# Worked example: Fermi velocity and lattice parameter c of crystals of the CdI2 type

For this exercise, 9 crystals of the CdI2 type were calculated with LDA in VASP, and the table gives their Fermi velocity and lattice parameter c.

| crystal | mean Fermi velocity (×10⁵ m/s) | c (Å) |
|---|---|---|
| RuSe2 | 3.1 | 5.15 |
| AsTe2 | 10.0 | 5.42 |
| TiSe2 | 4.5 | 5.80 |
| GeSe2 | 3.7 | 5.80 |
| MnNi2 | 2.6 | 5.95 |
| Cu2Au | 10.6 | 6.20 |
| NiIr2 | 4.0 | 6.28 |
| TiBr2 | 2.5 | 6.52 |
| Ag2Au | 13.2 | 6.93 |

For this set, the Fermi velocity and the lattice parameter c appear to be unrelated. The highest Fermi velocity in the table is that of Ag2Au, at 13.2 ×10⁵ m/s. At the other end stands TiBr2, with 2.5 ×10⁵ m/s.